For this part of the report we calculated the distance to the site's neighbours and density of states near the Fermi level of 11 point defects in crystals that contain aluminium using PBEsol in the unnamed plane-wave code, and the results are collected in the table.

```
crystal     crystal structure                                                               defect  mean distance to neighbours (Å)  DOS within 0.4 eV of the Fermi level (states/eV per atom)
NbAl3                  I4/mmm                                           Ni-doped, cell of 36 atoms                            2.774                                                        0.4
AlCu                     C2/m                                                               10% Hg                            2.744                                                        0.2
Zr3Al4C6                 R-3m                                                              16.7% P                            2.607                                                        0.2
Nb2Al3Cu             P6_3/mmc                                                               25% Pd                            2.507                                                        0.4
Al3Fe5                  Im-3m                                           Pb-doped, cell of 32 atoms                            2.529                                                        1.0
Al6NiPt3                 P3m1                                                             4.17% Hg                            2.663                                                        0.2
AlRu                CsCl type                                           Pb-doped, cell of 32 atoms                            2.779                                                        0.6
Al3Cu                    C2/m                                                             5.56% Ga                            2.788                                                        0.3
AlCuPt2                P4/mmm                                                               25% Si                            2.677                                                        0.2
TiAlCu2               Heusler                                           Ge-doped, cell of 32 atoms                            2.611                                                        0.5
Al4CoNiPt2               Amm2  Fe-doped, +1.5% biaxial strain in the (001) plane, cell of 32 atoms                            2.728                                                        0.5
```

Al3Cu with 5.56% Ga comes out with the largest distance to the site's neighbours in the table, 2.788 Å, while Nb2Al3Cu with 25% Pd has the smallest, 2.507 Å. Knowing the density of states near the Fermi level of a crystal in this table does not tell us much about its distance to the site's neighbours.